# Calculated band gap and ionisation energy for films with (010) faces

Calculations with r2SCAN, run in VASP, gave the band gap and ionisation energy of 12 films with (010) faces, which are listed in the table. Before these calculations, the structures were relaxed with PBEsol.

| crystal | crystal structure | film | band gap (eV) | ionisation energy (eV) |
|---|---|---|---|---|
| Al2GaInSb4(010) | Cm | 6.6 Å | 0.177 | 4.936 |
| In2SbAs(010) | Cm | 6.7 Å | 0.452 | 4.918 |
| Ge5Te4S(010) | Cm | 4.1 Å | 0.693 | 4.651 |
| GaIn2As3(010) | Cc | 19.0 Å | 0.842 | 5.113 |
| Al4SbAs2P(010) | Cm | 10.2 Å | 0.934 | 5.478 |
| CdHg2Te3(010) | Imm2 | 6.9 Å | 1.316 | 5.294 |
| Ga2In3AsP4(010) | Imm2 | 4.1 Å | 1.555 | 5.201 |
| ScAlN2(010) | Pmmn | 6.5 Å | 1.665 | 4.111 |
| ZnGeN2(010) | P2_1/c | 9.6 Å | 1.806 | 6.045 |
| AlGa3As2P2(010) | Cm | 3.9 Å | 2.064 | 5.737 |
| Al3GaS6(010) | Cm | 5.4 Å | 2.222 | 6.208 |
| TaInO4(010) | P2/c | 5.8 Å | 3.462 | 7.457 |

The ionisation energy and the band gap mostly rose together: crystals with a higher ionisation energy generally showed a larger band gap. The tendency did not hold for GaIn2As3(010) and ScAlN2(010). Although the ionisation energy of GaIn2As3(010) was higher (5.113 eV, compared with 4.111 eV), its band gap came out smaller (0.842 eV, compared with 1.665 eV). The band gap ranged from 0.177 eV for Al2GaInSb4(010) to 3.462 eV for TaInO4(010), so these two crystals had the smallest and the largest band gap in the set.